**Crystals of space group R3m compared by minimum direct gaps**

Calculated values of minimum direct gaps are tabulated for 8 crystals of space group R3m. The method is HSE06@PBE and the program GPAW 26.7.0. The geometries used here come from relaxations with PBE+D3(BJ). The mean atomic mass column is obtained from the formula, not from the calculations.

```
crystal    mean atomic mass (u)  minimum direct gap (eV)
RbNaBr2O8                  33.0                    4.371
RbLiBr2O8                  31.7                    4.637
SiPbN2                     65.8                    2.255
YBiTe3                    136.1                    1.225
LuTlPI                    134.3                    3.028
ZnSnTe2                   109.8                    0.379
MoAsBr                     83.6                    1.450
RbKBr2O8                   34.4                    4.949
```

There is a general tendency for the minimum direct gap to decrease as the mean atomic mass increases. Compare LuTlPI with MoAsBr: the mean atomic mass is 134.3 u and 83.6 u respectively, so LuTlPI has the higher mean atomic mass, yet its minimum direct gap is larger (3.028 eV against 1.450 eV). The mean minimum direct gap is 4.652 eV over the 3 crystals that contain rubidium and 1.667 eV over the remainder.

These results say nothing about whether every crystal listed can actually be made. Some of them exist only on paper.